We calculate the electron affinity and minimum direct gap of 9 sheets that contain sulfur with LDA, using ABINIT 10.8.3, and collect the results in the table below. All calculations use geometries relaxed beforehand with PBE+D3(BJ).

| crystal | form | electron affinity (eV) | minimum direct gap (eV) |
|---|---|---|---|
| GeS2 | 3 layers | 4.81 | 1.23 |
| PtSnS4 | 3 layers | 5.17 | 1.24 |
| SnS2 | single layer | 5.54 | 1.66 |
| WMo2S6 | single layer | 4.37 | 1.71 |
| WSeS | 2 layers | 4.53 | 1.73 |
| MoS2 | turned 180°, S over a hollow | 4.43 | 1.76 |
| WMoS4 | single layer | 4.27 | 1.78 |
| WS2 | 3 layers | 4.30 | 1.83 |
| GaS | 2 layers | 4.25 | 1.89 |

Of all entries, SnS2 shows the largest electron affinity (5.54 eV) and GaS the smallest (4.25 eV). The minimum direct gap and the electron affinity mostly move in opposite directions: where the minimum direct gap is larger, the electron affinity is usually smaller.

The tendency breaks for SnS2 and GeS2. With 1.66 eV against 1.23 eV, the minimum direct gap of SnS2 is larger, yet its electron affinity (5.54 eV) is larger than that of GeS2 (4.81 eV). The mean electron affinity is 4.37 eV for the 4 crystals that contain tungsten and 4.84 eV for the rest.